**Computed extinction coefficients at 193 nm across crystals that contain nickel**

Calculated extinction coefficients at 193 nm for 10 crystals that contain nickel (r2SCAN, VASP 6.6.1). Mean atomic mass comes straight from the formula, not from the calculations.

| crystal | mean atomic mass (u) | extinction coefficient at 193 nm |
|---|---|---|
| Mn4Ga5Ni (P4/mmm) | 62.7 | 2.757 |
| NiIrGe2 (P2_1/c) | 99.0 | 2.548 |
| NiIrGe2 (Pmc2_1) | 99.0 | 2.536 |
| Mn4In5Ni (P4/mmm) | 85.3 | 2.352 |
| V2Ni5Pd5 (Pmmm) | 77.3 | 1.967 |
| Ni6PtSn (P4/mmm) | 83.2 | 1.950 |
| MnNi6Sn (P4/mmm) | 65.7 | 1.862 |
| V2MnGa2Ni3 (Pn-3m) | 59.0 | 1.827 |
| Mn2FeNiO6 (R3) | 32.0 | 1.499 |
| Ti2FeNiO6 (R3) | 30.6 | 1.460 |

On the whole, crystals with a higher mean atomic mass also have a higher extinction coefficient at 193 nm, though not without exception. Compare Mn4In5Ni with Mn4Ga5Ni: Mn4In5Ni has the higher mean atomic mass (85.3 u against 62.7 u) but the lower extinction coefficient at 193 nm (2.352 against 2.757). The highest extinction coefficient at 193 nm in the table is that of Mn4Ga5Ni (2.757), the lowest that of Ti2FeNiO6 (1.460).